### Table of crystals of two elements with maximum atomic spin moments

We calculate maximum atomic spin moments for 11 crystals of two elements with WC, running SIESTA, and list the results below. Before these calculations, another method, PBEsol, relaxes the crystal structures. Mean atomic mass needs no calculation. The formula fixes it.

```
crystal	structure	mean atomic mass (u)	max. spin moment of an atom (μB)
LuNi5	P6/mmm	78	0.34
Co7Mo6	R-3m	76	0.96
LaCo5	P6/mmm	72	1.43
FeTe	Cmcm	92	1.58
Co6Pd	C2/m	66	1.71
Co3Ag	Imm2	71	1.71
Co6Pd	P-3m1	66	1.72
TiCl2	fluorite	40	1.87
VTe	Cmcm	89	2.04
CrN	I4/mmm	33	2.27
FeBi2	I4/mcm	158	2.57
```

For the maximum atomic spin moment, FeBi2 leads the table with 2.57 μB, and LuNi5 comes last with 0.34 μB. For this set, knowing the maximum atomic spin moment tells us little about the mean atomic mass.